## Distance to the site's neighbours and substitution energy for a set of boron-doped crystals

This table holds calculated values of the distance to the site's neighbours and substitution energy for 9 boron-doped crystals, obtained with PBE in GPAW 26.7.0.

<table>
<tr><th>crystal</th><th>crystal structure</th><th>defect</th><th>mean distance to neighbours (Å)</th><th>substitution energy (eV)</th></tr>
<tr><td>Al</td><td>P6_3/mmc</td><td>B-doped, cell of 36 atoms</td><td>2.891</td><td>2.0</td></tr>
<tr><td>BeGeAs2</td><td>R3m</td><td>B-doped, cell of 28 atoms</td><td>2.161</td><td>1.2</td></tr>
<tr><td>SiGe5</td><td>P3m1</td><td>B-doped, cell of 24 atoms</td><td>2.179</td><td>1.0</td></tr>
<tr><td>SiGe</td><td>Amm2</td><td>B-doped, −1.2% biaxial strain in the (100) plane, cell of 32 atoms</td><td>2.142</td><td>0.8</td></tr>
<tr><td>SiGe3</td><td>R-3m</td><td>B-doped, cell of 32 atoms</td><td>2.167</td><td>1.0</td></tr>
<tr><td>Si</td><td>diamond</td><td>B-doped, cell of 54 atoms</td><td>2.099</td><td>0.9</td></tr>
<tr><td>Al3Ga</td><td>C2/m</td><td>B-doped, cell of 36 atoms</td><td>2.825</td><td>1.9</td></tr>
<tr><td>Ge</td><td>diamond</td><td>B-doped, cell of 54 atoms</td><td>2.181</td><td>1.1</td></tr>
<tr><td>Si5GeSn2</td><td>R3m</td><td>B-doped, cell of 32 atoms</td><td>2.231</td><td>1.0</td></tr>
</table>

In most cases, a crystal with a higher substitution energy also has a larger distance to the site's neighbours. B-doped BeGeAs2 and B-doped Si5GeSn2 go against this tendency: B-doped BeGeAs2 has the higher substitution energy (1.2 eV against 1.0 eV), yet its distance to the site's neighbours is smaller (2.161 Å against 2.231 Å). Defect energies refer to neutral defects, with atoms exchanged with the pure elements.